The minimum direct gap and mean nearest-neighbour distance shown here for 7 films that contain oxygen come from PBEsol calculations run in Quantum ESPRESSO.

| crystal | crystal structure | film | minimum direct gap (eV) | mean nearest-neighbour distance (Å) |
|---|---|---|---|---|
| SiGeO4(010) | Pc | 15.3 Å | 1.65 | 1.6454 |
| Ga2O3(100) | – | 12 Å, Ga at the surface | 2.23 | 1.8689 |
| ZrCu2WO6(11-20) | R-3 | 10.4 Å | 0.99 | 1.8813 |
| MgZn3O4(11-20) | P3m1 | 4.9 Å | 1.91 | 1.8990 |
| Na3In2CoO6(010) | C2/m | 9.4 Å | 0.55 | 2.0699 |
| RbAuO(110) | I4/mmm | 7.0 Å | 1.53 | 2.2628 |
| BaSr4O5(010) | Immm | 7.8 Å | 2.31 | 2.5291 |

Of all entries, BaSr4O5(010) has the largest mean nearest-neighbour distance, at 2.5291 Å, and SiGeO4(010) the smallest, at 1.6454 Å. There is no clear link between minimum direct gap and mean nearest-neighbour distance among these crystals.